**Point defects in crystals that contain germanium and their distance to the site's neighbours and maximum atomic spin moment**

Each row is one of 8 point defects in crystals that contain germanium, and the columns give its distance to the site's neighbours and maximum atomic spin moment as calculated with PBE using GPAW.

| crystal | crystal structure | defect | mean distance to neighbours (Å) | max. spin moment of an atom (μB) |
|---|---|---|---|---|
| Hf4Co7Ge6 | Im-3m | 12.5% Nb | 2.774 | 0.26 |
| Si3Ge3SnC | Cm | Nb-doped, cell of 32 atoms | 2.158 | 0.63 |
| SiGeO4 | I-4 | B-doped, cell of 30 atoms | 1.468 | 0.14 |
| Mn3Co3Ge2 | Amm2 | 25% Zn | 2.572 | 1.99 |
| Ti2Pt2SiGe | R3m | V-doped, −0.8% biaxial strain in the (0001) plane, cell of 24 atoms | 2.798 | 1.11 |
| Ge3N4 | P31c | C-doped, cell of 28 atoms | 1.919 | 0.25 |
| CrGeTe3 | – | V-doped, sheet, cell of 30 atoms | 2.799 | 2.86 |
| LaCrGe3 | P6_3/mmc | 25% Mn | 2.485 | 1.42 |

- As a rule, the larger the maximum atomic spin moment, the larger the distance to the site's neighbours, though not without exceptions.
- Not every pair follows this. For Mn3Co3Ge2 with 25% Zn and V-doped Ti2Pt2SiGe the maximum atomic spin moment is 1.99 μB and 1.11 μB, and the distance to the site's neighbours is 2.572 Å and 2.798 Å, so Mn3Co3Ge2 with 25% Zn has the larger maximum atomic spin moment but the smaller distance to the site's neighbours.
- LaCrGe3 with 25% Mn is another exception: its maximum atomic spin moment is larger than that of Hf4Co7Ge6 with 12.5% Nb (1.42 μB against 0.26 μB), yet its distance to the site's neighbours is smaller (2.485 Å against 2.774 Å).
- Among these crystals, B-doped SiGeO4 has the smallest distance to the site's neighbours (1.468 Å) and V-doped CrGeTe3 the largest (2.799 Å).